The table below lists elastic constant C11, minimum optical phonon frequency, elastic constant C12 and Young's modulus for 12 crystals of space group P-6m2 that contain nitrogen. All values were calculated with PET-OMat-S in UPET.

```
crystal    C11 (GPa)  min. optical phonon at Γ (cm⁻¹)  C12 (GPa)  Young's modulus (GPa)
ZrTa2N3          392                            58.79     155.37                    332
GdYN2            162                           116.95     129.51                    117
TaNb4C2N3        514                            83.56     167.78                    433
Ta2WCN2          598                           106.71     189.22                    484
Ta2MoCN2         574                           117.69     189.13                    471
Cr2W3N5          460                            33.32     119.31                    238
TiTa2CN2         518                           106.83     144.15                    432
TaNb4N5          592                            95.01     184.91                    528
Ta2CrCN2         485                           111.53     140.99                    420
YGaN2            171                          -264.14     136.77                    119
Zr3W2N5          505                            70.12     129.57                    420
TaVN2            618                           213.94     161.31                    545
```

The highest Young's modulus belongs to TaVN2, with 545 GPa. The lowest belongs to GdYN2, with 117 GPa. Crystals with a higher Young's modulus mostly have a higher elastic constant C11 as well. It is a tendency, not a strict rule. Compare ZrTa2N3 with Cr2W3N5. ZrTa2N3 has the higher Young's modulus of the two, 332 GPa against 238 GPa. Its elastic constant C11 is still lower, 392 GPa against 460 GPa. Only one element changes along Ta2CrCN2 420 GPa, Ta2MoCN2 471 GPa, Ta2WCN2 484 GPa, going down a group. The Young's modulus rises at each step. The mean Young's modulus is 456 GPa for the 8 crystals that contain tantalum. It is 224 GPa for all others.

Please read the negative entries in the phonon table as imaginary frequencies. Each of them shows that the structure is not stable in this form.